## Computed net spin moment per atom and density of states near the Fermi level for crystals that contain copper

Below are net spin moment per atom and density of states near the Fermi level of 16 crystals that contain copper, calculated with SCAN using VASP. All structures had been relaxed with PBEsol before these runs. Only the mean atomic mass is not a calculated value. It follows from the formula.

```
crystal      structure  net moment per atom (μB)  mean atomic mass (u)  DOS within 0.2 eV of the Fermi level (states/eV per atom)
KVCu3S4          P-43m                      0.11                 45.44                                                       0.43
GaInCuO4           R3m                      0.15                 44.58                                                       0.08
Ni3Cu4          I4/mmm                      0.16                 61.47                                                       0.70
Al2CuPtRu2       P-4m2                      0.34                 85.79                                                       0.86
Cr2CuS4           C2/m                      0.38                 42.25                                                       0.36
Fe2CuPtB4           Pm                      0.41                 51.69                                                       0.38
AlCoNiCu          P4mm                      0.46                 52.04                                                       0.56
CoNiCu2           P4mm                      0.58                 61.18                                                       0.69
Co2NiCu2Ru3       C222                      0.60                 75.86                                                       0.87
Co2Ni3Cu3         P4mm                      0.70                 60.57                                                       0.69
Cr2CuS4           P2/m                      0.73                 42.25                                                       0.44
CoCu            P4/nmm                      0.89                 61.24                                                       0.51
Co3Cu2Pt          Cmmm                      1.02                 83.16                                                       0.58
Co2NiCu            R3m                      1.05                 60.03                                                       0.77
Co2Cu           I4/mcm                      1.24                 60.47                                                       0.76
Mn3CuO4           R-3m                      1.75                 36.54                                                       0.34
```

There is no clear relation between the net spin moment per atom and the density of states near the Fermi level in this table. The net spin moment per atom ranges from 0.11 μB for KVCu3S4 to 1.75 μB for Mn3CuO4.